Surface energy and mean nearest-neighbour distance of films that contain oxygen: calculated values

Calculated values of the surface energy and mean nearest-neighbour distance are reported here for 16 films that contain oxygen. All calculations were carried out in SevenNet 0.13.0 at the SevenNet-l3i5 level.

| crystal | crystal structure | film | surface energy (J/m²) | mean nearest-neighbour distance (Å) |
|---|---|---|---|---|
| TiO2(110) | P4_2/mnm | 6.5 Å | 0.3 | 1.86 |
| La2O3(001) | P-3m1 | 12.1 Å | 0.6 | 2.44 |
| ZrTiO4(100) | C2/m | 5.2 Å | 0.7 | 1.96 |
| GaInCu2O4(11-20) | P-3m1 | 4.7 Å | 0.7 | 1.88 |
| SiGeO4(010) | Cmmm | 6.1 Å | 0.8 | 1.79 |
| La2S2O(010) | Pnma | 8.1 Å | 0.8 | 2.50 |
| ZrSiGe2O8(010) | Cmmm | 9.6 Å | 0.8 | 1.84 |
| GaCuO2(11-20) | P6_3/mmc | 7.6 Å | 0.9 | 1.88 |
| LaO(110) | rock salt | 5.4 Å | 0.9 | 2.47 |
| Li2NbBiO6(11-20) | R-3 | 7.9 Å | 0.9 | 1.96 |
| SrTiO3(100) | I4/mcm | 8.3 Å | 1.0 | 2.01 |
| LaAlO3(100) | I4/mcm | 10.8 Å | 1.2 | 1.98 |
| SnSiO4(010) | Cmmm | 9.7 Å | 1.2 | 1.86 |
| BeO(110) | P4_2/mnm | 14.7 Å | 1.2 | 1.60 |
| AlCuO2(11-20) | P6_3/mmc | 4.3 Å | 1.3 | 1.82 |
| HfO2(100) | P4_2/nmc | 8.8 Å | 1.4 | 2.06 |

The values show no evident connection between the mean nearest-neighbour distance and the surface energy. The largest mean nearest-neighbour distance in the table is found for La2S2O(010) (2.50 Å), the smallest for BeO(110) (1.60 Å). A clear difference in surface energy is found between ZrSiGe2O8(010) (0.8 J/m²) and AlCuO2(11-20) (1.3 J/m²), despite a nearly identical mean nearest-neighbour distance of 1.84 Å and 1.82 Å.